The outward shift of the neighbours, defect formation energy and maximum shift of a host atom of point defects in crystals that contain potassium

For 10 point defects in crystals that contain potassium, the outward shift of the neighbours, defect formation energy and maximum shift of a host atom were calculated with PBE, using Quantum ESPRESSO 7.5. The results are collected in the table that follows.

| crystal | crystal structure | defect | mean outward shift of neighbours (Å) | defect formation energy (eV) | max. shift of a host atom (Å) |
|---|---|---|---|---|---|
| KLaTi2O6 | Amm2 | Ti vacancy, cell of 29 atoms | 0.147 | 14.23 | 0.386 |
| KAuF4 | I4/mcm | K vacancy, cell of 23 atoms | 0.113 | 6.39 | 0.203 |
| K3BrCl2 | P-6m2 | K vacancy (next to 3 Br and 3 Cl), cell of 23 atoms | 0.157 | 4.62 | 0.356 |
| K2TaNbO6 | P4/mmm | K vacancy, cell of 29 atoms | 0.024 | 4.17 | 0.102 |
| KTaO3 | P4/mmm | K vacancy, −1% biaxial strain in the (001) plane, cell of 29 atoms | 0.024 | 4.11 | 0.032 |
| RbKIBr | P4/mmm | Br vacancy, cell of 31 atoms | 0.100 | 4.03 | 0.230 |
| K2MgZnF6 | Fm-3m | Mg-on-K antisite, cell of 30 atoms | 0.001 | 2.42 | 0.346 |
| KLaAl8 | C2/m | Al vacancy (site 1 of 4), cell of 29 atoms | -0.369 | 1.03 | 0.500 |
| KS | P-62m | S vacancy (site 1 of 2), cell of 35 atoms | -0.894 | 0.90 | 0.894 |
| KPb2 | cubic Laves | Pb vacancy, cell of 23 atoms | 0.004 | 0.48 | 0.048 |

The spread in defect formation energy is bounded by the Pb vacancy in KPb2, at 0.48 eV, and the Ti vacancy in KLaTi2O6, at 14.23 eV. Crystals with a larger outward shift of the neighbours tend, on the whole, to have a higher defect formation energy as well. The tendency does not hold everywhere. For the Pb vacancy in KPb2, the outward shift of the neighbours is 0.004 Å, above the -0.369 Å of the Al vacancy in KLaAl8, but the defect formation energy of the Pb vacancy in KPb2, 0.48 eV, is lower than that of the Al vacancy in KLaAl8, 1.03 eV. The 3 crystals that contain oxygen have a mean defect formation energy of 7.50 eV, the others one of 2.84 eV.